### Point defects in crystals that contain sodium and their maximum gap near the Fermi level and maximum atomic spin moment

For 6 point defects in crystals that contain sodium, the maximum gap near the Fermi level and maximum atomic spin moment were calculated with rSCAN, using VASP, and the results are collected in the following table. All structures were first relaxed with r2SCAN, and the calculations were then performed on them.

```
crystal     crystal structure                                      defect  max. gap near the Fermi level (eV)  max. spin moment of an atom (μB)
KNa4Cl5                  R-3m  Cl vacancy (site 1 of 3), cell of 29 atoms                                 4.1                              0.02
Na3BrCl2               I4/mmm                Cl vacancy, cell of 29 atoms                                 3.9                              0.02
Na3LiAl4O8                 C2  Al vacancy (site 1 of 3), cell of 31 atoms                                 3.6                              0.62
Na3CaYSe4               P-43m          Ca-on-Y antisite, cell of 36 atoms                                 3.0                              0.09
NaHO                   P2_1/m                 H vacancy, cell of 23 atoms                                 2.3                              0.72
Na2PdC2                 P-3m1                  Rh-doped, cell of 30 atoms                                 0.3                              0.67
```

In general, a larger maximum atomic spin moment goes together with a smaller maximum gap near the Fermi level. The Al vacancy in Na3LiAl4O8 and the Ca-on-Y antisite in Na3CaYSe4 form an exception: with maximum atomic spin moment values of 0.62 μB and 0.09 μB, the maximum gap near the Fermi level of the Al vacancy in Na3LiAl4O8 (3.6 eV) is larger than that of the Ca-on-Y antisite in Na3CaYSe4 (3.0 eV).